In this section I turn to 10 crystals that contain germanium. Their minimum direct gap and mean nearest-neighbour distance, as listed below, come from calculations with PBE that I carried out in VASP.

| crystal | minimum direct gap (eV) | mean nearest-neighbour distance (Å) |
|---|---|---|
| GeSnTe2 (Cm) | 0.5 | 2.9340 |
| SiGeSnSe6 (Cc) | 1.2 | 2.3722 |
| GeSn5N8 (I-4) | 0.3 | 1.9956 |
| Ti3GeO8 (C2/m) | 1.4 | 1.9361 |
| Al2Ga2GeO8 (Cm) | 2.7 | 1.8442 |
| Si5GeN8 (R-3m) | 2.4 | 1.8277 |
| Si2GeN4 (Cc) | 3.3 | 1.7621 |
| GeO2 (P6_422) | 2.7 | 1.7505 |
| Ga2SiGeO7 (Cm) | 2.5 | 1.7287 |
| Si3GeO8 (R3m) | 4.6 | 1.6234 |

The largest mean nearest-neighbour distance in the table belongs to GeSnTe2 and the smallest to Si3GeO8. By and large, mean nearest-neighbour distance and minimum direct gap run against each other in this table. Consider Si2GeN4 and Ga2SiGeO7. The mean nearest-neighbour distance is 1.7621 Å for Si2GeN4 and 1.7287 Å for Ga2SiGeO7, so Si2GeN4 has the larger mean nearest-neighbour distance. Its minimum direct gap, however, is larger: 3.3 eV, as against 2.5 eV.